## Calculated Debye temperature, effective electron mass and formation energy for crystals that contain calcium

Using the unnamed code and HSE06, the Debye temperature, effective electron mass and formation energy were calculated for 7 crystals that contain calcium, as listed in the table below. These results do not settle whether each crystal can be made in practice, and some of the crystals are purely hypothetical.

```
crystal,structure,elastic Debye temperature (K),electron mass (mₑ),formation energy (eV/atom)
Ca2AuBrO2,R-3m,260.26,0.526,-2.119
CaMgGaAgSe4,I-4,185.20,0.196,-1.113
CaGeO3,cubic perovskite,774.36,0.238,-2.256
Ca2GaAgSe4,I-42m,145.66,0.224,-1.227
Ca2ScBiO6,R-3,517.42,0.732,-2.468
CaPbO3,R-3,372.26,0.377,-1.753
CaSiF6,Fm-3m,454.92,0.626,-3.670
```

The highest Debye temperature belongs to CaGeO3, and the lowest to Ca2GaAgSe4. Crystals with a higher Debye temperature mostly have a lower formation energy. CaGeO3 and CaSiF6 go against this: CaGeO3 has a Debye temperature of 774.36 K and CaSiF6 one of 454.92 K, but the formation energy is -2.256 eV/atom for CaGeO3 and -3.670 eV/atom for CaSiF6, so that of CaGeO3 is higher. Splitting the table helps here: 4 crystals contain oxygen, with a mean Debye temperature of 481.07 K, against 261.93 K for the others.